## Longitudinal speed of sound, transverse speed of sound and elastic constant C13 in a set of crystals of space group P-3m1 that contain sulfur

We calculated the longitudinal speed of sound, transverse speed of sound and elastic constant C13 of 13 crystals of space group P-3m1 that contain sulfur with SevenNet-l3i5, using SevenNet. The results are summarized in the table.

```
crystal     longitudinal speed of sound (km/s)  transverse speed of sound (km/s)  C13 (GPa)
ScTaS2                                     5.5                              3.09         87
ScGa2InS6                                  5.2                              2.38         63
Gd8SeS3O8                                  4.9                              2.64         71
Gd8Se3SO8                                  4.7                              2.55         70
Ge2SnS3                                    4.6                              2.52         47
Al3Te2S                                    4.5                              2.53         42
MnCdS2                                     4.2                              1.53         48
Ag3Bi2SbS6                                 3.5                              1.50         50
Sn3Te2S                                    3.5                              1.90         35
Ga3Te2S                                    3.4                              1.64         35
In3Te2S                                    3.2                              1.60         35
Eu3Te2S                                    3.0                              1.82         20
Pb3Te2S                                    3.0                              1.64         32
```

As a rule, the longitudinal speed of sound is higher where the elastic constant C13 is higher, though the trend is not strict. The trend does not hold for Ag3Bi2SbS6 and Al3Te2S. Although Ag3Bi2SbS6 has a higher elastic constant C13 (50 GPa versus 42 GPa), its longitudinal speed of sound is lower, at 3.5 km/s compared with 4.5 km/s. Of the crystals listed, 6 contain tellurium. Their mean elastic constant C13 is 33 GPa, compared with 62 GPa for the others.